The table lists the calculated density, minimum direct gap and volume per atom of 8 crystals that contain gallium. All values were obtained with r2SCAN in VASP.

```
crystal       structure  density (g/cm³)  minimum direct gap (eV)  volume per atom (Å³)
GaInO3              R-3            6.895                    2.551                  11.2
Ga3In2Sb3N8          Pm            6.329                    1.073                  15.0
Y2AlGaN4           P2/m            5.866                    1.513                  11.7
AlGaIn2Sb3As       Amm2            5.248                    0.265                  30.3
SrGa2Te4           Cccm            5.173                    0.869                  33.8
Sc3GaN4            R-3m            4.941                    1.955                  10.9
Al2Ga2Sb3As         R3m            4.780                    0.664                  27.5
Sc5GaN6            Amm2            4.001                    1.906                  13.1
```

The minimum direct gap is largest for GaInO3 (2.551 eV) and smallest for AlGaIn2Sb3As (0.265 eV). In general, a larger volume per atom is accompanied by a smaller minimum direct gap.

One deviation from the trend is found when GaInO3 is compared with Sc3GaN4: with a larger volume per atom (11.2 Å³ against 10.9 Å³), GaInO3 nevertheless has a minimum direct gap that is larger (2.551 eV against 1.955 eV). The 3 crystals that contain antimony have a mean minimum direct gap of 0.667 eV, whereas the mean for the remaining crystals is 1.759 eV.